The density and mean nearest-neighbour distance of 15 crystals of space group Pmm2 that contain cobalt were computed in MACE 0.3.16 at the MACE-MPA-0 level and are listed here. Of the quantities shown, the mean atomic mass is the one set by the formula alone.

```
crystal,density (g/cm³),mean nearest-neighbour distance (Å),mean atomic mass (u)
Ti6Al7Co3,4.6,2.654,41
Fe2CoNi,8.2,2.486,57
FeCo,8.2,2.456,57
MnFe2CoNi8,8.5,2.493,58
FeCo3,8.6,2.493,58
MnCo7,8.9,2.473,58
Co8SiGe3,8.7,2.348,60
FeCoNiPd,9.3,2.553,70
TaCo8NiMo2,10.6,2.530,75
MnFe2Co7Pt2,11.0,2.513,81
Co2AgSn,9.5,2.634,86
MnFe2CoPd8,10.2,2.700,90
FeCoNiPt,12.1,2.492,92
MnCoPd3Pt3,14.1,2.749,127
MnFe2CoPt8,16.8,2.709,149
```

MnFe2CoPt8 has the highest density, 16.8 g/cm³, while Ti6Al7Co3 has the lowest, 4.6 g/cm³. Where the density is higher, the mean atomic mass is usually higher too. The tendency fails for TaCo8NiMo2 and Co2AgSn. Although TaCo8NiMo2 has the higher density, 10.6 g/cm³ against 9.5 g/cm³, its mean atomic mass of 75 u is lower than the 86 u of Co2AgSn. Co2AgSn has heavier atoms than TaCo8NiMo2 yet the lower density. The explanation is its volume per atom of 15.052 Å³, against 11.794 Å³. Density is mean atomic mass divided by volume per atom, so a larger volume can outweigh heavier atoms. MnFe2Co7Pt2 is a further exception. Its density is higher than that of MnFe2CoPd8 (11.0 g/cm³ against 10.2 g/cm³), yet its mean atomic mass is lower than that of MnFe2CoPd8 (81 u against 90 u). The lower density of MnFe2CoPd8 comes from its larger volume per atom, 14.632 Å³ compared with 12.233 Å³ for MnFe2Co7Pt2. This more than offsets its heavier atoms, because density is mass over volume per atom. Replacing one element by the next heavier one in its group raises the density each time: MnFe2CoNi8 8.5 g/cm³, MnFe2CoPd8 10.2 g/cm³, MnFe2CoPt8 16.8 g/cm³. Split by whether they contain platinum, the crystals differ in mean density: 13.5 g/cm³ for those 4, 8.7 g/cm³ for the others.